Crystals that contain tungsten: volume per atom and density

I calculated the volume per atom and density of 11 crystals that contain tungsten with PBE, using VASP, and the table lists the results. I did not calculate the mean atomic mass: it follows from the formula alone.

```
crystal           volume per atom (Å³)  mean atomic mass (u)  density (g/cm³)
Ta2W (C2/m)                      17.45                   182            17.31
WBi (WC type)                    21.11                   196            15.45
GaW (CsCl type)                  15.35                   127            13.71
W2BiN4 (I4/mmm)                  11.81                    90            12.71
Hf2W2TeS (P-4m2)                 20.84                   147            11.74
TaWC2 (Cmmm)                     14.25                    97            11.33
ScW (WC type)                    18.50                   114            10.27
Al3WO2 (P-3m1)                   12.11                    49             6.78
WSi4B (F-43m)                    13.08                    51             6.50
NbWS4 (P4/mmm)                   17.55                    67             6.39
ZrWS5 (P4/mmm)                   16.84                    62             6.13
```

The highest density in the table belongs to Ta2W (17.31 g/cm³), the lowest to ZrWS5 (6.13 g/cm³). On the whole, the mean atomic mass is higher where the density is higher. The mean atomic mass of W2BiN4 is lower than that of ScW (90 u against 114 u), even though W2BiN4 has the higher density (12.71 g/cm³ against 10.27 g/cm³). ScW has heavier atoms than W2BiN4 and is still less dense. The reason is the volume per atom, 18.50 Å³ for ScW against 11.81 Å³ for W2BiN4. The 3 crystals that contain sulfur have a mean density of 8.09 g/cm³. The others average 11.76 g/cm³.